The table below lists the lattice parameter a and density of 10 crystals of space group P3m1 that contain nitrogen, as calculated with AM05 in SIESTA.

| crystal | a (Å) | density (g/cm³) |
|---|---|---|
| Al2PN | 3.4700 | 2.72 |
| InAlN2 | 3.3328 | 5.38 |
| AlGa5N6 | 3.1822 | 5.61 |
| YScGaN3 | 3.2415 | 5.82 |
| YScInN3 | 3.3325 | 6.29 |
| GaInN2 | 3.3750 | 6.47 |
| TiMoN2 | 2.8453 | 7.39 |
| ZrMoN2 | 2.9517 | 8.20 |
| Zr3Hf2TaN6 | 3.1113 | 10.85 |
| HfMoN2 | 2.9381 | 11.72 |

The highest density in the table belongs to HfMoN2 (11.72 g/cm³), the lowest to Al2PN (2.72 g/cm³). A larger lattice parameter a is, for the most part, accompanied by a lower density. This does not hold for GaInN2 and AlGa5N6. The lattice parameter a is 3.3750 Å for GaInN2 and 3.1822 Å for AlGa5N6, while the density is 6.47 g/cm³ and 5.61 g/cm³, so the density of GaInN2 is higher.